We calculated the ionisation energy, band gap and electron affinity for 6 sheets that contain bismuth and collected the results in the table below. The method was PBE0@PBE, and the program was GPAW. Before these calculations, the crystal structures had been relaxed with r2SCAN+D3(BJ).

| crystal | form | ionisation energy (eV) | band gap (eV) | electron affinity (eV) |
|---|---|---|---|---|
| BiClO | single layer | 8.501 | 4.465 | 4.035 |
| BiBr3 | single layer | 8.108 | 4.493 | 3.615 |
| Bi2Se3 | 3 layers | 6.148 | 1.415 | 4.733 |
| Bi5SbTe9 | single layer | 5.809 | 1.831 | 3.977 |
| Bi2Sb2Te5S | single layer | 5.612 | 1.665 | 3.947 |
| BiSb3Te3Se3 | 2 layers | 5.466 | 1.181 | 4.285 |

As a rule, a higher ionisation energy went along with a larger band gap in this table. The rule was a tendency, and it had exceptions. The trend did not hold for every pair. BiClO had the higher ionisation energy (8.501 eV against 8.108 eV), yet its band gap (4.465 eV) was smaller than that of BiBr3 (4.493 eV). Looking down the band gap column, we found the largest value for BiBr3 (4.493 eV) and the smallest for BiSb3Te3Se3 (1.181 eV).